## Table of density and mean nearest-neighbour distance for a set of crystals of space group P4/mmm

Calculations with HISS+SOC in the unnamed code have now been completed for 7 crystals of space group P4/mmm, and the table presents the resulting density and mean nearest-neighbour distance. The mean atomic mass is given by the composition and is therefore independent of the calculations reported here.

```
crystal  density (g/cm³)  mean nearest-neighbour distance (Å)  mean atomic mass (u)
CaCdF4             4.770                                2.343                 38.08
V3Mo               7.632                                2.601                 62.19
V3W               10.178                                2.614                 84.17
NbV3               7.176                                2.643                 61.43
VMo7               9.977                                2.689                 90.32
TiMo7              9.754                                2.705                 89.94
TaMo7             11.333                                2.720                106.57
```

At the upper end of the range, TaMo7 reaches a density of 11.333 g/cm³. At the lower end stands CaCdF4, with 4.770 g/cm³. Where the density is higher, the mean atomic mass is usually higher too. This does not hold for V3W and VMo7. The density is 10.178 g/cm³ for V3W and 9.977 g/cm³ for VMo7, while the mean atomic mass is 84.17 u and 90.32 u, so the mean atomic mass of V3W is lower. For reference, the density follows from dividing the mean atomic mass by the volume per atom. A factor of 1.6605 converts the quotient from u/Å³ to g/cm³. Taking separately the 4 crystals that contain molybdenum, one obtains a mean density of 9.674 g/cm³. The other crystals give a mean of 7.375 g/cm³.